We look at 17 crystals that contain bromine. The table gives their band gaps. The values were calculated in ABINIT with G0W0@LDA. Structure relaxation was done earlier, with PBEsol. The mean atomic mass needs no calculation of the crystal. The formula is enough.

\begin{tabular}{lrr}
\hline
crystal & mean atomic mass (u) & band gap (eV) \\
\hline
LiBr (rock salt) & 43 & 7.28 \\
KBr (rock salt) & 60 & 7.03 \\
Rb2BrCl (P4/mmm) & 72 & 6.83 \\
CaBr2 (Pnnm) & 67 & 6.81 \\
H4BrN (P-43m) & 16 & 6.65 \\
CsBr (P6\_3/mmc) & 106 & 6.61 \\
NaBr (rock salt) & 51 & 6.55 \\
K2IBr (P4/mmm) & 71 & 6.23 \\
SrBr2 (fluorite) & 82 & 6.13 \\
Rb2IBr (P4/mmm) & 94 & 6.10 \\
BaIBr (half-Heusler) & 115 & 5.90 \\
TlBr (rock salt) & 142 & 3.13 \\
Tl2IBr (P4/mmm) & 154 & 2.47 \\
RbIBr2 (P4/mmm) & 93 & 2.40 \\
RbPbI2Br (P4/mmm) & 125 & 2.09 \\
CsSnBrCl2 (P4/mmm) & 80 & 1.19 \\
CsSnBr3 (cubic perovskite) & 98 & 1.05 \\
\hline
\end{tabular}

Crystals with a higher mean atomic mass mostly have a smaller band gap. The trend has exceptions. One is CsBr. Its mean atomic mass is 106 u, above the 80 u of CsSnBrCl2. But its band gap, 6.61 eV, is larger than the 1.19 eV of CsSnBrCl2.

Likewise, Rb2BrCl does not follow the trend when set beside NaBr. It has a higher mean atomic mass (72 u against 51 u). Yet its band gap is larger (6.83 eV against 6.55 eV). The mean atomic mass of Rb2IBr is 94 u, close to the 93 u of RbIBr2. The band gap, however, is 6.10 eV for Rb2IBr and 2.40 eV for RbIBr2. On average, the band gap is 2.95 eV for the crystals that contain caesium, of which there are 3. It is 5.40 eV for the rest.